# Crystals that contain oxygen compared by maximum zone-centre phonon frequency without LO shift, formation energy, band gap and minimum optical phonon frequency

LDA calculations in SIESTA gave the maximum zone-centre phonon frequency without LO shift, formation energy, band gap and minimum optical phonon frequency listed here for 8 crystals that contain oxygen.

```
crystal	max. phonon at Γ, no LO shift (cm⁻¹)	formation energy (eV/atom)	band gap (eV)	min. optical phonon at Γ (cm⁻¹)
SiPbO3 (cubic perovskite)	581	-2.2503	1.688	158.4
In3BiO6 (R3)	595	-1.8576	1.711	113.5
MgBe3O4 (Pm)	934	-2.9369	5.627	213.4
Sr2SnPbO6 (I4/m)	699	-2.4123	0.816	-103.2
MoSeO6 (P4/mmm)	737	-1.0503	0.000	-237.8
Mg4HfSiO8 (F-43m)	863	-3.3455	4.378	153.3
IrRuO4 (Cmmm)	763	-1.4029	0.000	179.8
SrW2O6 (C2/m)	784	-2.8060	1.168	112.2
```

The band gap mostly falls as the formation energy rises: a higher formation energy tends to come with a smaller band gap. Compare In3BiO6 and Sr2SnPbO6: the formation energy is -1.8576 eV/atom against -2.4123 eV/atom, so higher for In3BiO6, but the band gap of In3BiO6, 1.711 eV, is larger than the 0.816 eV of Sr2SnPbO6.

Any negative phonon frequency in the table is an imaginary one, and its presence means that this form of the structure is not stable.